### Calculated effective electron mass and minimum optical phonon frequency for a set of crystals of three elements

For 8 crystals of three elements, the effective electron mass and minimum optical phonon frequency were computed with r2SCAN+rVV10 in VASP 6.6.1. The table shows them.

<table>
<tr><th>crystal</th><th>electron mass (mₑ)</th><th>min. optical phonon at Γ (cm⁻¹)</th></tr>
<tr><td>ScInN2 (R-3m)</td><td>0.720</td><td>146.3</td></tr>
<tr><td>GaInSe2 (R3m)</td><td>0.120</td><td>45.9</td></tr>
<tr><td>HgSnS2 (R3m)</td><td>0.245</td><td>20.6</td></tr>
<tr><td>HfPtS4 (P2/m)</td><td>0.450</td><td>−67.4</td></tr>
<tr><td>TaFeSb (half-Heusler)</td><td>0.348</td><td>184.4</td></tr>
<tr><td>ZrGeO4 (I-4m2)</td><td>0.583</td><td>165.2</td></tr>
<tr><td>TiCoAs (half-Heusler)</td><td>2.579</td><td>258.4</td></tr>
<tr><td>NiH2O2 (P-3m1)</td><td>1.557</td><td>332.3</td></tr>
</table>

The effective electron mass ranges from 0.120 mₑ for GaInSe2 to 2.579 mₑ for TiCoAs. Crystals with a larger effective electron mass mostly have a higher minimum optical phonon frequency as well, though not without exceptions. An exception is ScInN2: its effective electron mass is larger than that of TaFeSb (0.720 mₑ against 0.348 mₑ), yet its minimum optical phonon frequency is lower (146.3 cm⁻¹ against 184.4 cm⁻¹). One point on the phonon frequencies: the negative values are imaginary frequencies, which means this form of the structure is not stable.